Below are maximum zone-centre phonon frequency without LO shift, volume per atom and band gap of 9 crystals that contain hydrogen, calculated with PBE+D3(BJ) using GPAW.

| crystal | max. phonon at Γ, no LO shift (cm⁻¹) | volume per atom (Å³) | band gap (eV) |
|---|---|---|---|
| Cs2CaH2Cl2 (P4/mmm) | 831.0 | 30.29 | 3.744 |
| Rb2CaH2Cl2 (P4/mmm) | 1040.5 | 27.48 | 3.689 |
| K2CaH2Cl2 (P4/mmm) | 1229.5 | 25.37 | 3.501 |
| K2CaH2I2 (P4/mmm) | 957.1 | 31.59 | 3.480 |
| Na2CaH2Cl2 (P4/mmm) | 1548.3 | 22.31 | 2.651 |
| Na5PH2 (P4/mmm) | 763.8 | 20.52 | 0.485 |
| Rb5PH2 (P4/mmm) | 652.7 | 35.96 | 0.428 |
| Cu4HN (P-43m) | 1381.0 | 10.80 | 0.000 |
| CaAg2H2Cl2 (P4/mmm) | 1664.4 | 20.37 | 0.000 |

Crystals with a higher maximum zone-centre phonon frequency without LO shift mostly have a smaller volume per atom. Compare Rb2CaH2Cl2 with Na5PH2. Rb2CaH2Cl2 has the higher maximum zone-centre phonon frequency without LO shift, 1040.5 cm⁻¹ against 763.8 cm⁻¹, and still its volume per atom of 27.48 Å³ is larger than the 20.52 Å³ of Na5PH2.